Each row is one of 10 germanium-doped crystals, and the columns give the change in volume per atom and distance to the site's neighbours. The numbers are calculated, using PBEsol as implemented in the unnamed code.

| crystal | crystal structure | defect | change in volume (%) | mean distance to neighbours (Å) |
|---|---|---|---|---|
| ZnS | P6_3mc | Ge-doped, cell of 36 atoms | 1.95 | 2.56 |
| Al5GaAs3N3 | P3m1 | Ge-doped, cell of 48 atoms | -0.29 | 2.41 |
| Al3In3Sb5As | Pmm2 | Ge-doped, cell of 24 atoms | -0.74 | 2.63 |
| In7As4P3 | R3 | Ge-doped, cell of 28 atoms | -0.14 | 2.59 |
| Al3NiCuPt | R3m | Ge-doped, cell of 24 atoms | 1.20 | 2.74 |
| SiO2 | P6_322 | Ge-doped, cell of 36 atoms | 0.54 | 1.73 |
| Ga5InAs6 | P3m1 | Ge-doped, cell of 48 atoms | 0.60 | 2.50 |
| GaP | R-3m | Ge-doped, cell of 52 atoms | -0.04 | 2.40 |
| Al2Ga4SbAs5 | Pm | Ge-doped, cell of 48 atoms | -1.02 | 2.43 |
| TiO2 | I4_1/amd | Ge-doped, cell of 30 atoms | 5.04 | 2.52 |

If you look for a relation between the change in volume per atom and the distance to the site's neighbours here, you won't find a clear one. A quick split helps here: the 5 crystals that contain arsenic come to -0.32 % in mean change in volume per atom, the others to 1.74 %. Of all the crystals here, Ge-doped TiO2 has the largest change in volume per atom, at 5.04 %, and Ge-doped Al2Ga4SbAs5 has the smallest, at -1.02 %.